**Work function and mean nearest-neighbour distance across a set of films with (11-20) faces**

In the following table, 14 films with (11-20) faces are compared by their work function and mean nearest-neighbour distance. These values come from calculations with PBEsol in VASP 6.6.1.

```
crystal           crystal structure                    film  work function (eV)  mean nearest-neighbour distance (Å)
LaHg2(11-20)                 P6/mmm                   7.5 Å               3.827                                 3.06
MgCdSe2(11-20)                 R-3m                   5.9 Å               4.605                                 2.70
In2SbP(11-20)                  R-3m                   5.9 Å               4.155                                 2.72
Ti(11-20)                       hcp                   4.3 Å               3.444                                 2.71
CoCuSn(11-20)              P6_3/mmc                   8.5 Å               4.588                                 2.53
MgSnAs2(11-20)                  R3m                   6.4 Å               5.025                                 2.56
Pb2SeS(11-20)                  R-3m                   6.4 Å               4.378                                 2.89
Re(11-20)                       hcp                   6.9 Å               4.709                                 2.56
CoRh(11-20)                    R-3m                   5.2 Å               4.623                                 2.45
TaSi2C3(11-20)                 P3m1                   4.7 Å               4.619                                 1.86
Mg2Zr5Hf3(11-20)                  –  8 Å, Mg at the surface               3.320                                 3.03
LiPd(11-20)                 WC type                   5.5 Å               3.767                                 2.59
Ni2PtSi4(11-20)                R-3m                   5.5 Å               4.957                                 2.28
AlP(11-20)                NiAs type                   7.2 Å               5.662                                 2.45
```

The mean nearest-neighbour distance ranges from 1.86 Å for TaSi2C3(11-20) up to 3.06 Å for LaHg2(11-20). The work function and the mean nearest-neighbour distance tend to move in opposite directions, so a larger work function usually comes with a smaller mean nearest-neighbour distance. MgSnAs2(11-20) and TaSi2C3(11-20) go against this tendency. MgSnAs2(11-20) has the larger work function of the two (5.025 eV against 4.619 eV), but its mean nearest-neighbour distance (2.56 Å) is larger than that of TaSi2C3(11-20) (1.86 Å). The same kind of deviation appears for Pb2SeS(11-20) and LiPd(11-20). The work function of Pb2SeS(11-20) is larger (4.378 eV against 3.767 eV), while its mean nearest-neighbour distance, 2.89 Å, is larger than the value of 2.59 Å for LiPd(11-20). Re(11-20) and TaSi2C3(11-20) are almost equal in work function, at 4.709 eV and 4.619 eV, yet they differ clearly in mean nearest-neighbour distance, which is 2.56 Å for Re(11-20) and 1.86 Å for TaSi2C3(11-20).